**Data on crystals of two elements: Poisson's ratio and Debye temperature**

The table lists the Poisson's ratio and Debye temperature of 10 crystals of two elements, calculated with SevenNet-0 in SevenNet 0.13.0. The column of mean atomic mass is derived from the formula alone and involves no calculation.

```
crystal	Poisson's ratio	mean atomic mass (u)	elastic Debye temperature (K)
Si9Ge (I-4)	0.28	33	507.37
HfO2 (Pca2_1)	0.28	70	462.88
GaN (rock salt)	0.32	42	580.08
Al2Ni (antifluorite)	0.35	38	434.55
Si2Sn3 (Cm)	0.35	82	203.78
TaB2 (P6/mmm)	0.36	68	450.61
HfZn2 (cubic Laves)	0.38	103	220.71
WSi2 (P6_222)	0.41	80	290.67
CoW (WC type)	0.41	121	295.85
Mg3In (Cu3Au type)	0.41	47	170.63
```

Where the Debye temperature is higher, the Poisson's ratio is mostly lower. The tendency does not hold for CoW and Si2Sn3. Although the Debye temperature of CoW, 295.85 K, is higher than that of Si2Sn3, 203.78 K, its Poisson's ratio of 0.41 is higher than the 0.35 of Si2Sn3.